# Band gap, volume per atom and density of crystals that contain carbon

The table lists the band gap, volume per atom and density of 8 crystals that contain carbon, calculated with PBEsol+D3 in GPAW 26.7.0. As a rule, PBEsol+D3 underestimates band gaps relative to measurement.

| crystal | band gap (eV) | volume per atom (Å³) | density (g/cm³) |
|---|---|---|---|
| GeC (zinc blende) | 1.514 | 11.9 | 5.9 |
| SiC (zinc blende) | 1.234 | 10.3 | 3.2 |
| SiC3 (P-4m2) | 1.119 | 7.9 | 3.4 |
| SnC (zinc blende) | 0.855 | 15.7 | 6.9 |
| SiC (rock salt) | 0.000 | 8.2 | 4.1 |
| Si3GeC2 (I-4m2) | 0.000 | 13.1 | 3.8 |
| Si3Ge2SnC2 (P3m1) | 0.000 | 16.7 | 4.6 |
| GeSn2C (Pmm2) | 0.000 | 20.8 | 6.4 |

When we move to crystals whose volume per atom is larger, the density mostly becomes higher too. The tendency does not hold for SiC (zinc blende) and SiC3. Although SiC (zinc blende) has a larger volume per atom (10.3 Å³ against 7.9 Å³), its density is lower than that of SiC3 (3.2 g/cm³ against 3.4 g/cm³). To obtain the density, divide the mean atomic mass by the volume per atom. If the mass is in u and the volume in Å³, the factor 1.6605 converts the result to g/cm³. Of all entries, SnC has the highest density, at 6.9 g/cm³, and SiC (zinc blende) the lowest density, at 3.2 g/cm³. The series SiC (zinc blende) 3.2 g/cm³, GeC 5.9 g/cm³, SnC 6.9 g/cm³ replaces one element by heavier members of its group, and the density rises at every step. The 5 crystals that contain silicon have a mean density of 3.8 g/cm³, the others a mean of 6.4 g/cm³.